The table below lists the density and formation energy of 11 crystals of three elements, as calculated with SevenNet-0 in SevenNet.

| crystal | structure | density (g/cm³) | formation energy (eV/atom) |
|---|---|---|---|
| AlGa2P3 | Cc | 3.44 | -0.5025 |
| Sc2GaC | P6_3/mmc | 4.09 | -0.5874 |
| ZrTiSi4 | P2/c | 4.53 | -0.5854 |
| Si3Ge4Pb | P3m1 | 4.89 | 0.0984 |
| CsTaSe3 | P6_3mc | 5.52 | -1.0053 |
| TaCuS3 | Pnma | 5.60 | -0.7780 |
| Ge3SnO8 | C2/m | 6.17 | -1.6411 |
| ZnHgS2 | R-3m | 7.11 | -0.2050 |
| Pb6SeS5 | C2/m | 7.43 | -0.5456 |
| Zr2HfO6 | I4/mmm | 7.52 | -3.3757 |
| GaInN2 | C2/m | 7.59 | 0.1273 |

No clear connection between the density and the formation energy can be seen among these crystals. Of the crystals listed, GaInN2 has the highest formation energy, 0.1273 eV/atom, and Zr2HfO6 the lowest, -3.3757 eV/atom.